We consider 7 crystals of space group Cm. For each of them, effective electron mass and band gap were calculated with LDA, using GPAW with local orbitals. The geometries used here come from an earlier relaxation with rev-vdW-DF2.

```
crystal        electron mass (mₑ)  band gap (eV)
WMoTe2Se2                    0.51           0.76
BiSbTeSeS                    0.42           0.42
Bi2Sb2Te3SeS2                0.30           0.53
Bi2Sb2TeSe3S2                0.27           0.45
Ge4Te2SeS                    0.25           0.45
BiSbSe2S                     0.23           0.35
BiSbTe2S                     0.22           0.55
```

Does the band gap follow the effective electron mass? For these crystals, no clear pattern emerges.